The density and volume per atom shown in the table for 10 crystals of space group C2/m are not measured but computed, using PW91 as implemented in VASP. While the other values are calculated, the mean atomic mass simply follows from the chemical formula of each crystal.

```
crystal     density (g/cm³)  volume per atom (Å³)  mean atomic mass (u)
Te                    6.413                 33.04                   128
NaAuBr3               4.772                 31.99                    92
Se                    5.641                 23.24                    79
In2Ag3Sn2             8.182                 22.92                   113
S                     2.847                 18.70                    32
TaAs2                 9.933                 18.43                   110
Ti4ZnAu               7.495                 16.76                    76
Pb2SO5                6.711                 16.28                    66
Nb2O5                 4.293                 14.69                    38
Sc2Al2InN5            5.136                 10.63                    33
```

Te stands out with a volume per atom of 33.04 Å³, the largest in the table, while the volume per atom of Sc2Al2InN5, at 10.63 Å³, is the smallest. If we order the crystals by volume per atom, we see that those with a larger volume per atom mostly also have a higher mean atomic mass, though not in every case.

A counterexample is provided by S, whose volume per atom of 18.70 Å³ is larger than the 16.28 Å³ of Pb2SO5, while its mean atomic mass (32 u) is nevertheless lower than the 66 u of Pb2SO5. The same reversal appears when NaAuBr3 is compared with In2Ag3Sn2. The volume per atom of NaAuBr3, 31.99 Å³, is larger than that of In2Ag3Sn2, 22.92 Å³, whereas the mean atomic mass of NaAuBr3 is lower, at 92 u against 113 u. S and TaAs2 have nearly the same volume per atom, 18.70 Å³ and 18.43 Å³, yet their mean atomic mass differs clearly, at 32 u and 110 u respectively.